Work function and density of states near the Fermi level of films with (10-10) faces

This table holds calculated values of the work function and density of states near the Fermi level for 9 films with (10-10) faces. The calculations were done in VASP 6.6.1 at the r2SCAN+rVV10 level. Before these calculations, the structures were relaxed with a different method, PBEsol.

```
crystal            crystal structure                     film  work function (eV)  DOS within 0.2 eV of the Fermi level (states/eV per atom)
Ge3C(10-10)                   P6_3mc                   12.5 Å                4.93                                                      0.243
Tc(10-10)                        hcp                    9.4 Å                4.51                                                      0.990
LaZnNi(10-10)                  P-62m                   12.3 Å                2.76                                                      0.765
CoSn(10-10)                   P6/mmm                   15.1 Å                4.40                                                      0.675
TaN(10-10)                 NiAs type                    5.0 Å                4.54                                                      0.490
Pt2Si(10-10)                   P-62m                   16.9 Å                5.24                                                      0.215
TaNb2C3(10-10)                 P-3m1                   10.9 Å                4.15                                                      0.348
ZrHf2C3(10-10)                 P-3m1                    8.5 Å                3.99                                                      0.625
Y3Mg3AlTl2(10-10)                  –  13 Å, Al at the surface                3.42                                                      0.686
```

For the density of states near the Fermi level, the two extremes are Tc(10-10), at 0.990 states/eV per atom, and Pt2Si(10-10), at 0.215 states/eV per atom. Crystals with a higher density of states near the Fermi level mostly have a smaller work function, although this is a tendency rather than a strict rule. Not every pair follows this. Although Tc(10-10) has a higher density of states near the Fermi level than ZrHf2C3(10-10) (0.990 states/eV per atom against 0.625 states/eV per atom), its work function is larger (4.51 eV against 3.99 eV). Averaged over the 3 crystals that contain carbon, the density of states near the Fermi level is 0.405 states/eV per atom, compared with 0.637 states/eV per atom for the remaining crystals.